For this exercise we take 13 point defects in crystals that contain scandium and tabulate their change in volume per atom, distance to the site's neighbours and maximum gap near the Fermi level, values that were calculated with LDA using VASP 6.6.1.

\begin{tabular}{lrrrrr}
\hline
crystal & crystal structure & defect & change in volume (\%) & mean distance to neighbours (Å) & max. gap near the Fermi level (eV) \\
\hline
Sc2AlN3 & Cmcm & Ga-doped, cell of 24 atoms & 0.79 & 2.18 & 0.3 \\
LuScO3 & P3m1 & Pb-doped, cell of 30 atoms & 2.72 & 2.23 & 2.3 \\
LuScTiGeO6 & R3 & Zr-doped, cell of 40 atoms & -0.43 & 2.13 & 1.7 \\
KScO2 & R-3m & Rb-doped, cell of 28 atoms & 1.14 & 2.69 & 3.5 \\
Sc3AlIn2N6 & C2/m & 8.33\% C & 0.92 & 2.22 & 1.2 \\
YScAl2N4 & P2/m & Zn-doped, cell of 32 atoms & 0.85 & 2.23 & 0.8 \\
ScIn3O6 & R3 & Ca-doped, cell of 40 atoms & 1.47 & 2.27 & 2.2 \\
Sc3InN4 & Cmmm & Hg-doped, cell of 32 atoms & 0.64 & 2.37 & 0.4 \\
Sc4InN5 & R-3m & 25\% Ca & 5.17 & 2.41 & 0.8 \\
ScInCu2O4 & P-3m1 & Zr-doped, cell of 32 atoms & 1.78 & 2.11 & 1.1 \\
YScGaN3 & P3m1 & Zn-doped, cell of 24 atoms & 0.39 & 2.23 & 0.7 \\
ScAlO3 & R3c & Sn-doped, cell of 40 atoms & 3.88 & 2.14 & 3.5 \\
ScGaN2 & R-3m & O-doped, cell of 28 atoms & 0.01 & 2.22 & 1.4 \\
\hline
\end{tabular}

The distance to the site's neighbours ranges from 2.11 Å for Zr-doped ScInCu2O4 up to 2.69 Å for Rb-doped KScO2. If we compare the distance to the site's neighbours with the change in volume per atom, no clear pattern emerges from these crystals. Although the distance to the site's neighbours of Zr-doped LuScTiGeO6 (2.13 Å) is close to that of Sn-doped ScAlO3 (2.14 Å), the two crystals differ clearly in change in volume per atom, with −0.43 % and 3.88 %.